We computed volume per atom and band gap with PBEsol in VASP 6.6.1 for 14 crystals of space group I-4m2 that contain selenium, and the table gives the results.

| crystal | volume per atom (Å³) | band gap (eV) |
|---|---|---|
| Mg4CdSe5 | 26.56 | 1.9 |
| Zn5Te3Se2 | 25.67 | 1.0 |
| Hg5Te4Se | 33.45 | 0.0 |
| Zn8Te4SeS3 | 23.80 | 0.9 |
| Ti4SeC | 16.24 | 0.0 |
| Hg5TeSe2S2 | 28.60 | 0.0 |
| Mg7Se2S5 | 23.51 | 2.8 |
| Mg5Te3Se2 | 30.31 | 2.0 |
| Hg5Te3Se2 | 32.34 | 0.0 |
| ZrTiSe4 | 23.53 | 0.0 |
| Cs2TeSeO8 | 20.75 | 0.0 |
| SnSeSN2 | 15.41 | 0.0 |
| Cd5Te3Se2 | 31.75 | 0.4 |
| AgSbTeSe | 24.93 | 0.0 |

At one end of the volume per atom range we find Hg5Te4Se with 33.45 Å³, and at the other end SnSeSN2 with 15.41 Å³. For these crystals, the volume per atom does not follow the band gap in any consistent way. In the series Zn5Te3Se2 25.67 Å³, Cd5Te3Se2 31.75 Å³, Hg5Te3Se2 32.34 Å³, only one element changes, moving down its group, and the volume per atom rises at every step.

Keep in mind that some of these crystals exist only on paper, and calculations like these cannot show whether all of them can be made.